**Calculated volume per atom and density for crystals that contain sulfur**

Table lists 17 crystals that contain sulfur with volume per atom and density, calculated with r2SCAN in the unnamed plane-wave code. The mean atomic mass column comes from the formula, not from the calculations.

| crystal | structure | volume per atom (Å³) | mean atomic mass (u) | density (g/cm³) |
|---|---|---|---|---|
| ZnCd8Hg3Se10S2 | P1 | 27.9 | 100.84 | 6.010 |
| InS | wurtzite | 27.6 | 73.44 | 4.411 |
| HfTeS | R3m | 27.6 | 112.72 | 6.792 |
| Pb7SeS6 | C2/m | 27.0 | 122.98 | 7.550 |
| SnPb3S4 | Cmmm | 26.2 | 108.57 | 6.894 |
| MgCdS2 | P-4m2 | 24.0 | 50.21 | 3.477 |
| Li2Sb2SeS3 | Pm | 22.8 | 54.07 | 3.937 |
| AlGaIn2S6 | Cm | 21.2 | 51.87 | 4.066 |
| In2CS | R3m | 21.0 | 68.43 | 5.423 |
| Lu4SeS3 | Pm-3m | 20.0 | 109.38 | 9.095 |
| Be2CdHgS4 | P3m1 | 19.7 | 57.41 | 4.845 |
| CdCu2SiS4 | I-42m | 19.1 | 49.48 | 4.306 |
| ZnCuS2 | P-4m2 | 18.4 | 48.26 | 4.359 |
| NiSbS | P2_13 | 17.4 | 70.84 | 6.757 |
| Sr2ZnCu2S2O2 | I4/mmm | 15.7 | 51.54 | 5.443 |
| SnSO5 | Pnma | 15.1 | 32.97 | 3.630 |
| FeS | NiAs type | 12.2 | 43.95 | 5.972 |

Crystals with a higher mean atomic mass mostly have a larger volume per atom as well. Counterexample: mean atomic mass of NiSbS is higher than that of MgCdS2 (70.84 u, 50.21 u), yet the volume per atom of NiSbS is smaller (17.4 Å³, 24.0 Å³).

Another exception: the mean atomic mass of Pb7SeS6 is higher than that of ZnCd8Hg3Se10S2 (122.98 u vs. 100.84 u), yet the volume per atom of Pb7SeS6 is smaller (27.0 Å³ vs. 27.9 Å³). The 3 crystals that contain copper average 17.7 Å³ in volume per atom. The others average 22.1 Å³.